# Crystals that contain yttrium and their calculated band gap, mean nearest-neighbour distance, maximum atomic spin moment and density

The following table contains band gap, mean nearest-neighbour distance, maximum atomic spin moment and density for 10 crystals that contain yttrium. The values were calculated with VASP at the PBEsol level.

```
crystal	band gap (eV)	mean nearest-neighbour distance (Å)	max. spin moment of an atom (μB)	density (g/cm³)
YTiAl2O6 (P4/mmm)	0.0	1.96	1.0	4.956
Y3MnB7 (Cmcm)	0.0	2.04	0.3	5.376
Y3TiO6 (P-62m)	0.0	2.05	0.5	4.059
YCo4B (P6/mmm)	0.0	2.22	1.6	7.849
GdY2N3 (P-3m1)	0.0	2.44	6.8	7.190
YFeNi4 (P-6m2)	0.0	2.46	2.5	7.922
YNi3 (R-3m)	0.0	2.52	0.0	7.967
Y4MnFe3Si4 (P-4m2)	0.0	2.52	2.0	5.534
YCo3Ir2 (P6/mmm)	0.0	2.56	1.4	12.223
YCo2Pb2 (I4/mmm)	0.0	2.68	0.7	10.144
```

Crystals with a higher density tend to have a larger mean nearest-neighbour distance as well. An exception is formed by YCo4B and Y4MnFe3Si4: the density of YCo4B (7.849 g/cm³) is higher than that of Y4MnFe3Si4 (5.534 g/cm³), yet its mean nearest-neighbour distance (2.22 Å) is smaller than that of Y4MnFe3Si4 (2.52 Å). The highest density in the table is found for YCo3Ir2 (12.223 g/cm³), the lowest for Y3TiO6 (4.059 g/cm³). The mean density amounts to 10.072 g/cm³ among the 3 crystals that contain cobalt and to 6.143 g/cm³ among the rest.